We calculated effective hole mass, maximum zone-centre phonon frequency without LO shift and minimum optical phonon frequency for 9 crystals of two elements. The method was HSE06, and the program was VASP 6.6.1.

```
crystal  structure  hole mass (mₑ)  max. phonon at Γ, no LO shift (cm⁻¹)  min. optical phonon at Γ (cm⁻¹)
Al2O3         R-3c            1.04                                 763.0                            306.3
CaF2      fluorite            1.98                                 318.7                            250.1
BP        wurtzite            0.34                                 839.5                            223.7
BeO       P4_2/mnm            1.12                                1000.1                            192.6
GaN       wurtzite            0.46                                 704.9                            146.8
ZnO       wurtzite            0.72                                 550.1                            102.4
CdS       wurtzite            0.41                                 296.9                             47.6
CdSe      wurtzite            0.28                                 184.1                             36.3
CdTe      wurtzite            0.27                                 142.2                             27.4
```

The largest effective hole mass belongs to CaF2. The smallest belongs to CdTe. Sorting by the effective hole mass roughly sorts the crystals by the minimum optical phonon frequency as well, in the same direction. One exception involves ZnO and BP. Of the two, ZnO has the larger effective hole mass, 0.72 mₑ to 0.34 mₑ. Its minimum optical phonon frequency, at 102.4 cm⁻¹, is lower than the 223.7 cm⁻¹ of BP.